### Results for sheets that contain selenium: band gap, mean nearest-neighbour distance and interlayer binding energy

The table lists the band gap, mean nearest-neighbour distance and interlayer binding energy of 11 sheets that contain selenium, calculated with PBE+D3(BJ) in Quantum ESPRESSO 7.5.

```
crystal	form	band gap (eV)	mean nearest-neighbour distance (Å)	binding energy of the two layers (J/m²)
Ga2SeS	turned 180°, S over Se	1.8	2.4095	0.1985
Al2SeS	parallel, Se over Al	1.7	2.3838	0.2749
GaInSeS	turned 180°, Se over S	1.2	2.5126	0.1971
In2SeS	parallel, S over a hollow	1.2	2.5960	0.2956
GaInSe2	turned 180°, Se over Ga	1.0	2.5740	0.2977
InSe	parallel, Se over a hollow	1.0	2.6595	0.2959
Bi2TeSe2	turned 180°, Se over Te	0.8	2.9424	0.3813
Bi2Te2Se	turned 180°, Te over Bi	0.6	3.0513	0.4043
Bi2Se2S	parallel, Se over S	0.5	2.8741	0.3878
Sb2Te2Se	parallel, Te over Te	0.4	2.9531	0.4599
GeSe2	parallel, Se over Se	0.0	2.5680	0.2401
```

The interlayer binding energy was highest for Sb2Te2Se (0.4599 J/m²) and lowest for GaInSeS (0.1971 J/m²). When the crystals were compared pairwise, the one with the larger mean nearest-neighbour distance usually also had the higher interlayer binding energy. An exception was GaInSeS, whose mean nearest-neighbour distance of 2.5126 Å exceeded the 2.3838 Å of Al2SeS, while its interlayer binding energy of 0.1971 J/m² was lower than the 0.2749 J/m² of Al2SeS. Averaged over the 3 crystals that contain tellurium, the interlayer binding energy was 0.4152 J/m², whereas the average over the rest was 0.2734 J/m².